## Point defects in crystals that contain niobium: distance to the site's neighbours and change in volume per atom

The table lists distance to the site's neighbours and change in volume per atom for 12 point defects in crystals that contain niobium. All values were calculated with GFN1-xTB in tblite 0.8.0.

```
crystal,crystal structure,defect,mean distance to neighbours (Å),change in volume (%)
NbSi3C4,P3m1,"Ga-doped, cell of 32 atoms",2.090,-0.3
NbMoS4,P-6m2,"Ta-doped, cell of 24 atoms",2.430,0.4
NbWMo2S8,P3m1,"Sc-doped, cell of 36 atoms",2.472,0.5
NbW3S8,Imm2,12.5% Cl,2.487,0.8
NbMo3Se8,Imm2,"W-doped, cell of 24 atoms",2.526,-0.9
NbW2MoS8,P-6m2,"P-doped, cell of 36 atoms",2.526,-1.5
NbWMo2Se8,P3m1,16.7% Al,2.539,1.3
NbMo3S8,P-6m2,12.5% P,2.547,-2.7
NbMo3Se4S4,P3m1,"As-doped, cell of 36 atoms",2.610,-1.7
TiNbS4,Cmmm,"Cl-doped, cell of 24 atoms",2.701,1.2
Nb3S4,P6_3/m,"Cl-doped, cell of 28 atoms",2.746,2.2
Nb,bcc,"Rh-doped, cell of 32 atoms",2.807,-1.3
```

The change in volume per atom and the distance to the site's neighbours of these crystals vary independently, as far as the table shows.